### Crystals of space group Cm: density, volume per atom and formation energy

For 9 crystals of space group Cm, the density, volume per atom and formation energy were calculated with PBE using VASP, and the results are collected in the table below. Of the quantities tabulated, only the mean atomic mass is obtained from the formula rather than calculated.

```
crystal	density (g/cm³)	mean atomic mass (u)	volume per atom (Å³)	formation energy (eV/atom)
Zr4HfC2N3	8.1	60.9	12.423	-1.4838
La4Te3SO4	6.3	86.2	22.873	-2.4577
In3Cu5O4	6.1	60.5	16.558	-0.4567
In3SbAs2	5.3	102.7	31.879	-0.1817
ZrHfTi2Si8	5.3	49.2	15.483	-0.5800
AlGa5Sb6	5.1	92.2	30.067	-0.1607
MgZn5Te6	5.1	93.1	30.376	-0.5202
CuAgGeS3	4.5	56.7	20.804	-0.2643
Si4SnC	3.4	40.5	20.002	0.3805
```

The formation energy ranges from -2.4577 eV/atom for La4Te3SO4 up to 0.3805 eV/atom for Si4SnC. As a rule, though not without exceptions, the crystals with a higher density are those with a lower formation energy. In3SbAs2 and MgZn5Te6 illustrate an exception: the density of In3SbAs2 (5.3 g/cm³) is higher than that of MgZn5Te6 (5.1 g/cm³), but the formation energy of In3SbAs2 (-0.1817 eV/atom) is higher than that of MgZn5Te6 (-0.5202 eV/atom).